## Elemental crystals, calculated density of states near the Fermi level and Fermi velocity

The density of states near the Fermi level and Fermi velocity below were calculated for 12 elemental crystals with WC, using Elk 10.4.9. All crystal structures had first been relaxed with PBEsol.

```
crystal  structure  DOS within 0.2 eV of the Fermi level (states/eV per atom)  mean Fermi velocity (×10⁵ m/s)
Hg          P6/mmm                                                        0.2                           11.33
Ga            Cmce                                                        0.2                            7.86
Na             bcc                                                        0.5                           10.68
W              bcc                                                        0.5                            8.26
Cr             bcc                                                        0.7                            5.42
K              fcc                                                        0.8                            8.12
Sr             bcc                                                        1.1                            2.91
Co             fcc                                                        1.1                            3.74
Fe             hcp                                                        1.2                            3.79
Rh             fcc                                                        1.3                            6.25
Nb             bcc                                                        1.5                            5.74
Cr             fcc                                                        1.8                            3.31
```

Crystals with a higher density of states near the Fermi level mostly have a lower Fermi velocity. Against this tendency, the density of states near the Fermi level of Nb exceeds that of Sr (1.5 states/eV per atom against 1.1 states/eV per atom), while its Fermi velocity is higher: 5.74 ×10⁵ m/s against 2.91 ×10⁵ m/s.